In this exercise we examine 7 crystals that contain oxygen. The table reports their elastic constant C44, shear modulus and volume per atom, each calculated with PET-OMat-S+D3(BJ) as implemented in UPET.

| crystal | C44 (GPa) | shear modulus (GPa) | volume per atom (Å³) |
|---|---|---|---|
| Al6MoO12 (R-3) | 135.2 | 113 | 9.12 |
| CaTiO3 (cubic perovskite) | 94.8 | 106 | 11.52 |
| Y2O3 (P-3m1) | 80.5 | 47 | 13.46 |
| Na2MoSnO6 (R-3) | 37.6 | 58 | 11.79 |
| CdO (zinc blende) | 27.6 | 17 | 16.71 |
| SnSO (P2_13) | 18.7 | 22 | 15.83 |
| K3Cr2AgO8 (P-3m1) | 8.3 | 12 | 15.99 |

Of the crystals in the table, CdO has the largest volume per atom, at 16.71 Å³, and Al6MoO12 the smallest, at 9.12 Å³. On the whole, crystals with a larger volume per atom have a lower shear modulus. The tendency does not hold in every case. Compare CdO and K3Cr2AgO8: the former has the larger volume per atom (16.71 Å³ against 15.99 Å³), but its shear modulus is higher (17 GPa against 12 GPa).